**Calculated maximum shift of a host atom and defect formation energy for copper interstitials in crystals that contain oxygen**

We start from a table of 6 copper interstitials in crystals that contain oxygen. The columns give the maximum shift of a host atom and defect formation energy, which were obtained from MACE-MPA-0 calculations run in MACE 0.3.16.

```
crystal    crystal structure                                                                    defect  max. shift of a host atom (Å)  defect formation energy (eV)
MgO                 wurtzite                                         Cu interstitial, cell of 37 atoms                           0.18                          3.84
CdO                     Imm2  Cu interstitial, −1% biaxial strain in the (110) plane, cell of 33 atoms                           0.88                          1.09
ZrHf2TiO8               Pmm2                                         Cu interstitial, cell of 25 atoms                           0.25                          2.33
Na4SnO4                  P-1                                         Cu interstitial, cell of 37 atoms                           1.22                          1.55
SiO2                   I-42d  Cu interstitial, +1% biaxial strain in the (001) plane, cell of 25 atoms                           0.06                          3.11
Ga2Cd3O6                 R3m                                         Cu interstitial, cell of 34 atoms                           2.06                          0.30
```

As a rule, a larger maximum shift of a host atom tends to come with a lower defect formation energy in this table, though not in every case. Compare the Cu interstitial in MgO and the Cu interstitial in SiO2. The Cu interstitial in MgO has the larger maximum shift of a host atom, 0.18 Å against 0.06 Å. But its defect formation energy, 3.84 eV, is higher than the 3.11 eV of the Cu interstitial in SiO2.

These are neutral defects, and the energies count atoms as exchanged with the pure elements.